The table below collects the maximum atomic spin moment and formation energy for 10 crystals of space group P6_3/mmc, computed with PBE in GPAW 26.7.0. Unlike the other columns, the mean atomic mass follows from the formula alone.

```
crystal   max. spin moment of an atom (μB)  formation energy (eV/atom)  mean atomic mass (u)
MgVP2                                  0.7                       −0.52                 34.30
LaCrO3                                 2.8                       −2.49                 47.78
Ti2GaFe3                               1.6                       −0.37                 55.50
V3Ga                                   0.3                       −0.09                 55.64
MgVAs2                                 0.8                       −0.35                 56.27
BaMnS3                                 2.7                       −1.20                 57.69
Mn3Ge                                  1.6                       −0.05                 59.36
TiZnSn                                 0.5                       −0.10                 77.32
KMnI3                                  4.2                       −0.95                 94.95
HfFe2                                  1.9                       −0.34                 96.73
```

Most of the time, the crystal with the higher formation energy is the one with the smaller maximum atomic spin moment. One exception is HfFe2 against MgVP2: HfFe2 has the higher formation energy (−0.34 eV/atom against −0.52 eV/atom), yet its maximum atomic spin moment is larger, 1.9 μB against 0.7 μB. Nothing in the table has a maximum atomic spin moment above that of KMnI3, 4.2 μB, or below that of V3Ga, 0.3 μB. The 3 crystals that contain manganese have a mean maximum atomic spin moment of 2.8 μB, and the rest a mean of 1.2 μB.